Here are calculated values for 12 crystals of space group P4mm that contain oxygen, covering density, mean nearest-neighbour distance and band gap, obtained with LDA using VASP 6.6.1.

```json
[
  {"crystal": "SrTiO3", "density (g/cm³)": 5.278, "mean nearest-neighbour distance (Å)": 2.0750, "band gap (eV)": 1.80},
  {"crystal": "NaSc2NbO6", "density (g/cm³)": 3.998, "mean nearest-neighbour distance (Å)": 2.0166, "band gap (eV)": 1.79},
  {"crystal": "CsBiO2", "density (g/cm³)": 7.243, "mean nearest-neighbour distance (Å)": 2.3320, "band gap (eV)": 1.02},
  {"crystal": "Sb2IBrO2", "density (g/cm³)": 6.538, "mean nearest-neighbour distance (Å)": 2.5497, "band gap (eV)": 1.09},
  {"crystal": "BaSrTi2O6", "density (g/cm³)": 5.811, "mean nearest-neighbour distance (Å)": 2.0859, "band gap (eV)": 1.78},
  {"crystal": "WTeO6", "density (g/cm³)": 6.295, "mean nearest-neighbour distance (Å)": 1.8647, "band gap (eV)": 0.72},
  {"crystal": "WSeO6", "density (g/cm³)": 5.968, "mean nearest-neighbour distance (Å)": 1.7254, "band gap (eV)": 0.00},
  {"crystal": "BaSrPb2O6", "density (g/cm³)": 7.894, "mean nearest-neighbour distance (Å)": 2.2362, "band gap (eV)": 0.00},
  {"crystal": "MgTiO3", "density (g/cm³)": 3.406, "mean nearest-neighbour distance (Å)": 1.8661, "band gap (eV)": 2.80},
  {"crystal": "Th2BiIO2", "density (g/cm³)": 10.679, "mean nearest-neighbour distance (Å)": 2.6792, "band gap (eV)": 0.00},
  {"crystal": "CaTiO3", "density (g/cm³)": 4.009, "mean nearest-neighbour distance (Å)": 1.9649, "band gap (eV)": 2.10},
  {"crystal": "BaYFeCuO5", "density (g/cm³)": 6.586, "mean nearest-neighbour distance (Å)": 2.0387, "band gap (eV)": 0.00}
]
```

The series MgTiO3 2.80 eV, CaTiO3 2.10 eV, SrTiO3 1.80 eV changes only one element, moving down a group, and the band gap decreases each time. The band gap and the density broadly run against each other here: where the first is larger, the second is usually lower. The trend breaks for CsBiO2 relative to WSeO6, where a larger band gap (1.02 eV rather than 0.00 eV) comes with a density that is higher, namely 7.243 g/cm³ rather than 5.968 g/cm³. The 4 crystals that contain titanium have a mean band gap of 2.12 eV, against 0.58 eV for the rest.